Calculated change in volume per atom and distance to the site's neighbours for point defects in crystals that contain sulfur

Calculations with optB88-vdW in SIESTA 5.4.2 gave the change in volume per atom and distance to the site's neighbours listed here. The table holds 9 point defects in crystals that contain sulfur.

\begin{tabular}{lrrrr}
\hline
crystal & crystal structure & defect & change in volume (\%) & mean distance to neighbours (Å) \\
\hline
CuS2 & Pa-3 & 6.25\% Se & 1.3 & 2.24 \\
Li3NbS4 & P-43m & Cu-doped, cell of 32 atoms & -2.7 & 2.39 \\
MgZn3S4 & P3m1 & 6.25\% As & 1.0 & 2.45 \\
SnS2 & P6\_3mc & 12.5\% Hf & -0.3 & 2.59 \\
Cd6Se5S & P3m1 & As-doped, cell of 36 atoms & -0.1 & 2.60 \\
IrS2 & Pa-3 & 12.5\% Sb & 5.7 & 2.65 \\
Mo4Te2Se3S3 & P3m1 & 25\% Sb & 7.0 & 2.69 \\
CdZnS2 & P3m1 & 25\% Sb & 0.6 & 2.74 \\
Sn2Se3S & P2\_1/m & 25\% In & -3.3 & 2.77 \\
\hline
\end{tabular}

There is no clear link between distance to the site's neighbours and change in volume per atom in these data. Mo4Te2Se3S3 with 25% Sb has the largest change in volume per atom, at 7.0 %. Sn2Se3S with 25% In has the smallest, at -3.3 %.